This table presents the mean nearest-neighbour distance, density and density of states near the Fermi level of 12 crystals that contain vanadium. The values were computed with PBE using VASP. Because PBE generally overestimates volumes slightly, the resulting densities are usually a little too low.

```
crystal               mean nearest-neighbour distance (Å)  density (g/cm³)  DOS within 0.2 eV of the Fermi level (states/eV per atom)
V2InC (P6_3/mmc)                                   2.2606            7.049                                                      0.672
V3Mn (Cmmm)                                        2.4619            6.819                                                      0.981
Hf2VMoSi4 (Pmmm)                                   2.5705            8.191                                                      0.812
VSi (rock salt)                                    2.4441            4.494                                                      1.004
TiNbVN3 (Imm2)                                     2.1008            6.614                                                      0.552
HfVSi (half-Heusler)                               2.6669            7.322                                                      1.202
Ti2V2CN3 (Pmm2)                                    2.0711            5.642                                                      0.550
V2CuAuSe4 (P-6m2)                                  2.4205            7.262                                                      0.518
VCrP2 (Imm2)                                       2.3517            5.357                                                      0.617
HfV2WSi4 (Pm)                                      2.5097            8.202                                                      0.722
VPdSi2 (Pmc2_1)                                    2.4589            6.130                                                      0.693
Ta3VP4 (Pmm2)                                      2.4800            9.692                                                      0.193
```

The mean nearest-neighbour distance is largest for HfVSi, with 2.6669 Å, and smallest for Ti2V2CN3, with 2.0711 Å. A higher density is usually accompanied by a larger mean nearest-neighbour distance in this table. An exception is TiNbVN3 compared with VSi. Its density is higher: 6.614 g/cm³ versus 4.494 g/cm³. Its mean nearest-neighbour distance is smaller: 2.1008 Å versus 2.4441 Å. V2InC and VPdSi2 also run against the tendency: the density is higher for V2InC, at 7.049 g/cm³ compared with 6.130 g/cm³, while the mean nearest-neighbour distance of V2InC, 2.2606 Å, is smaller than that of VPdSi2, 2.4589 Å.